Using CP2K with optB88-vdW, the density and volume per atom were calculated for 11 crystals of space group P3m1 that contain arsenic, and the results are collected in the table below. It should be said that the mean atomic mass is taken from the formula and not from the calculations.

```
crystal      mean atomic mass (u)  density (g/cm³)  volume per atom (Å³)
Al3GaAs2P2                   45.3              3.4                 22.24
AlGaAsN                      46.4              4.5                 17.22
Ga5BAs2N4                    47.1              5.5                 14.10
Ca3As4P2Cl4                  48.0              3.2                 24.52
Al3InAs2P2                   50.9              3.6                 23.56
Sr3As4P2Cl4                  58.9              3.7                 26.22
Al3Ga2InAs6                  65.4              4.4                 24.76
AlGaInAs3                    72.7              4.7                 25.81
AlGaSbAs                     73.3              4.5                 26.90
GaIn5As5N                    86.0              5.3                 27.02
GaIn5SbAs5                   95.0              5.3                 30.04
```

Crystals with a larger volume per atom mostly have a higher mean atomic mass as well, although this is a tendency and not a strict rule. Al3GaAs2P2 departs from this tendency: its volume per atom is larger than that of Ga5BAs2N4 (22.24 Å³ against 14.10 Å³), yet its mean atomic mass is lower (45.3 u against 47.1 u).